**Calculated density of states near the Fermi level and maximum shift of a host atom of point defects in crystals that contain carbon**

The density of states near the Fermi level and maximum shift of a host atom given here for 8 point defects in crystals that contain carbon are results of PBEsol calculations run in GPAW 26.7.0.

| crystal | crystal structure | defect | DOS within 0.4 eV of the Fermi level (states/eV per atom) | max. shift of a host atom (Å) |
|---|---|---|---|---|
| Si2GeC | Pm | C vacancy (site 2 of 3), cell of 23 atoms | 0.199 | 1.1 |
| Si3Ge2C | P3m1 | C interstitial, cell of 25 atoms | 0.251 | 0.6 |
| Ge7C | P3m1 | Ge vacancy (site 3 of 7), cell of 31 atoms | 0.243 | 0.5 |
| Al8Si3C3 | C2/m | Al vacancy (site 1 of 4), cell of 27 atoms | 0.217 | 0.3 |
| Si3GeSn2C4 | R3m | C vacancy (site 2 of 4), cell of 29 atoms | 0.239 | 0.2 |
| HfTaNbC3 | P3m1 | Hf vacancy, cell of 23 atoms | 0.279 | 0.1 |
| Ta2C | CdI2 type | H interstitial, cell of 28 atoms | 0.271 | 0.1 |
| HfNbC2 | P4/mmm | Hf vacancy, cell of 31 atoms | 0.284 | 0.0 |

The values of density of states near the Fermi level span from 0.284 states/eV per atom for the Hf vacancy in HfNbC2 down to 0.199 states/eV per atom for the C vacancy in Si2GeC. The density of states near the Fermi level tends to fall as the maximum shift of a host atom rises across the table. The C interstitial in Si3Ge2C has a larger maximum shift of a host atom than the Al vacancy in Al8Si3C3, 0.6 Å against 0.3 Å. Its density of states near the Fermi level is nevertheless higher, 0.251 states/eV per atom against 0.217 states/eV per atom.